### Volume per atom and density of crystals of space group P6_3/mmc

The table summarizes the volume per atom and density computed for 10 crystals of space group P6_3/mmc, using the RPBE method as implemented in VASP. The mean atomic mass column is determined by the formula of each crystal, not by the calculations.

<table>
<tr><th>crystal</th><th>volume per atom (Å³)</th><th>density (g/cm³)</th><th>mean atomic mass (u)</th></tr>
<tr><td>Ni</td><td>11.24</td><td>8.7</td><td>59</td></tr>
<tr><td>Re2C</td><td>11.82</td><td>18.0</td><td>128</td></tr>
<tr><td>Pd</td><td>15.81</td><td>11.2</td><td>106</td></tr>
<tr><td>Au</td><td>18.49</td><td>17.7</td><td>197</td></tr>
<tr><td>Ta</td><td>19.13</td><td>15.7</td><td>181</td></tr>
<tr><td>Ga</td><td>19.70</td><td>5.9</td><td>70</td></tr>
<tr><td>Mg</td><td>23.76</td><td>1.7</td><td>24</td></tr>
<tr><td>Sc</td><td>25.74</td><td>2.9</td><td>45</td></tr>
<tr><td>Pb</td><td>33.24</td><td>10.4</td><td>207</td></tr>
<tr><td>Ca</td><td>44.57</td><td>1.5</td><td>40</td></tr>
</table>

With 44.57 Å³, the volume per atom of Ca is the largest in the set. The smallest volume per atom, 11.24 Å³, is calculated for Ni. As a general tendency, crystals whose volume per atom is larger have a lower density. An exception is provided by Au and Ni: Au has the larger volume per atom (18.49 Å³ against 11.24 Å³), yet its density is higher (17.7 g/cm³ against 8.7 g/cm³). The higher density of Au compared with Ni, despite its larger volume per atom, is accounted for by its mean atomic mass, which is 197 u against 59 u. A similar exception is presented by Pb and Ga. For Pb, a larger volume per atom was calculated (33.24 Å³, compared with 19.70 Å³ for Ga), but the density obtained for Pb (10.4 g/cm³) is higher than that of Ga, which amounts to 5.9 g/cm³. For Pb, a larger volume per atom than for Ga is calculated, yet its density is higher. The reason is the mean atomic mass, 207 u for Pb against 70 u for Ga.